The formation energy and effective hole mass given below for 11 crystals of space group P3m1 that contain selenium were obtained from LDA calculations performed with GPAW 26.7.0.

| crystal | formation energy (eV/atom) | hole mass (mₑ) |
|---|---|---|
| Al4SeS3 | −0.88 | 0.510 |
| BeCdSeS | −0.72 | 0.444 |
| Zn3BeSeS3 | −0.89 | 0.437 |
| Zn8SeS7 | −0.88 | 0.410 |
| Ga2In2Se3S | −0.53 | 0.315 |
| Al4TeSe2S | −0.62 | 0.305 |
| Al2TeSe | −0.47 | 0.302 |
| Zn8Te2Se3S3 | −0.64 | 0.290 |
| Ga4TeSe2S | −0.50 | 0.285 |
| Al3GaTe2Se2 | −0.47 | 0.267 |
| Ga4TeSeS2 | −0.53 | 0.246 |

The effective hole mass and the formation energy are inversely correlated in this set: a larger effective hole mass is mostly accompanied by a lower formation energy. A comparison of Al2TeSe and Ga4TeSeS2 runs against this tendency. Al2TeSe has the larger effective hole mass of the two (0.302 mₑ against 0.246 mₑ), while its formation energy (−0.47 eV/atom) is higher than that of Ga4TeSeS2 (−0.53 eV/atom). Taking the 6 entries that contain tellurium separately, we obtain a mean formation energy of −0.54 eV/atom, against −0.78 eV/atom for the rest of the table. BeCdSeS and Zn3BeSeS3 have almost the same effective hole mass (0.444 mₑ and 0.437 mₑ) but clearly different values of formation energy (−0.72 eV/atom and −0.89 eV/atom). Calculations of this kind do not show whether all of these crystals can be made, and some of them exist only on paper.